Each of the 7 crystals with the cubic Laves structure below is given with its Debye temperature, lattice parameter a and elastic constant C12. These were calculated with LDA in SIESTA.

| crystal | elastic Debye temperature (K) | a (Å) | C12 (GPa) |
|---|---|---|---|
| TiZn2 | 497.06 | 6.9394 | 90.5 |
| NaCu2 | 379.24 | 6.9937 | 58.5 |
| HfIr2 | 369.53 | 7.2684 | 229.8 |
| CaLi2 | 297.68 | 8.4564 | 12.7 |
| NaAg2 | 267.92 | 7.7492 | 52.0 |
| Li2Y | 239.92 | 8.0598 | 20.7 |
| NaAu2 | 214.47 | 7.7580 | 78.9 |

The elastic constant C12 is highest for HfIr2 (229.8 GPa) and lowest for CaLi2 (12.7 GPa). Crystals with a larger lattice parameter a mostly have a lower elastic constant C12. This does not hold for HfIr2 and TiZn2. HfIr2 has the larger lattice parameter a of the two, 7.2684 Å against 6.9394 Å. Its elastic constant C12 of 229.8 GPa is higher than the 90.5 GPa of TiZn2. The elastic constant C12 shows no steady trend along NaCu2 58.5 GPa, NaAg2 52.0 GPa, NaAu2 78.9 GPa, where one element moves down its group.